This table holds the transverse speed of sound and linear thermal expansion coefficient at 300 K for 10 crystals of space group R3m. None of it is measured: the numbers were computed with PBEsol, using VASP. We list the mean atomic mass for reference only, since it comes from the formula and not from the calculations.

```json
[
  {"crystal": "Hg2TeSe", "transverse speed of sound (km/s)": 1.32, "linear thermal expansion at 300 K (×10⁻⁶/K)": 4.97, "mean atomic mass (u)": 151.9},
  {"crystal": "SnTe", "transverse speed of sound (km/s)": 2.16, "linear thermal expansion at 300 K (×10⁻⁶/K)": 18.63, "mean atomic mass (u)": 123.2},
  {"crystal": "GePbTeSe", "transverse speed of sound (km/s)": 1.94, "linear thermal expansion at 300 K (×10⁻⁶/K)": 15.24, "mean atomic mass (u)": 121.6},
  {"crystal": "HgCdSe2", "transverse speed of sound (km/s)": 1.45, "linear thermal expansion at 300 K (×10⁻⁶/K)": 3.72, "mean atomic mass (u)": 117.7},
  {"crystal": "Cd2TeSe", "transverse speed of sound (km/s)": 1.59, "linear thermal expansion at 300 K (×10⁻⁶/K)": 5.42, "mean atomic mass (u)": 107.8},
  {"crystal": "In2SbAs", "transverse speed of sound (km/s)": 1.99, "linear thermal expansion at 300 K (×10⁻⁶/K)": 5.79, "mean atomic mass (u)": 106.6},
  {"crystal": "Al3InSb4", "transverse speed of sound (km/s)": 2.39, "linear thermal expansion at 300 K (×10⁻⁶/K)": 4.40, "mean atomic mass (u)": 85.4},
  {"crystal": "Al2SbAs", "transverse speed of sound (km/s)": 2.87, "linear thermal expansion at 300 K (×10⁻⁶/K)": 4.44, "mean atomic mass (u)": 62.7},
  {"crystal": "ScInN2", "transverse speed of sound (km/s)": 2.95, "linear thermal expansion at 300 K (×10⁻⁶/K)": 3.58, "mean atomic mass (u)": 46.9},
  {"crystal": "Si7Sn", "transverse speed of sound (km/s)": 3.93, "linear thermal expansion at 300 K (×10⁻⁶/K)": 2.86, "mean atomic mass (u)": 39.4}
]
```

Where the mean atomic mass is higher, the transverse speed of sound is usually lower. An exception to watch for is SnTe. Its mean atomic mass of 123.2 u is above the 107.8 u of Cd2TeSe, and still its transverse speed of sound (2.16 km/s) is higher than that of Cd2TeSe (1.59 km/s). For the 4 entries that contain selenium, the mean transverse speed of sound comes to 1.57 km/s. For all other entries it is 2.72 km/s. The transverse speed of sound ranges from 1.32 km/s for Hg2TeSe up to 3.93 km/s for Si7Sn.